We calculated the gap between filled and empty levels and defect formation energy of 6 point defects in crystals that contain bismuth with r2SCAN+D4, using the unnamed code, and collected the results in the table below.

| crystal | crystal structure | defect | gap between filled and empty levels (eV) | defect formation energy (eV) |
|---|---|---|---|---|
| Bi2SeO5 | Aem2 | O vacancy (site 4 of 6), cell of 31 atoms | 2.04 | 2.634 |
| Ba2BiSbCl2O4 | Amm2 | Cl vacancy (21-fold site), cell of 29 atoms | 0.58 | 4.754 |
| Al2In2BiP3 | Pm | Bi-on-In antisite (next to 1 Bi and 3 P), cell of 32 atoms | 0.48 | 1.943 |
| KBiS2 | R-3m | Cu interstitial, cell of 29 atoms | 0.00 | 2.026 |
| SiBiTe3 | – | Si-on-Bi antisite, sheet, cell of 30 atoms | 0.00 | 1.529 |
| BiSb3Te4S2 | R3m | Bi-on-Te antisite (site 3 of 4), cell of 30 atoms | 0.00 | 1.072 |

There is a clear tendency here. Where the gap between filled and empty levels is larger, the defect formation energy is usually higher too. The O vacancy in Bi2SeO5 and the Cl vacancy in Ba2BiSbCl2O4 go against this. The O vacancy in Bi2SeO5 has the larger gap between filled and empty levels (2.04 eV against 0.58 eV), yet its defect formation energy is lower (2.634 eV against 4.754 eV).